### Computed lattice parameter a and density for crystals of space group R32 that contain nitrogen

Here we collect the lattice parameter a and density of 6 crystals of space group R32 that contain nitrogen. Every value was calculated with PBE, using SIESTA 5.4.2.

```
crystal  a (Å)  density (g/cm³)
TaMo2N3   5.04             10.9
Ta2MoN3   5.09             12.9
ZrNb5N6   5.23              8.0
TaW2N3    5.03             15.4
AlMo2N3   4.97              7.4
CrMo2N3   4.89              8.3
```

Looking down the lattice parameter a column, the largest value belongs to ZrNb5N6 (5.23 Å) and the smallest to CrMo2N3 (4.89 Å). The lattice parameter a does not follow the density in any obvious way across this set of crystals.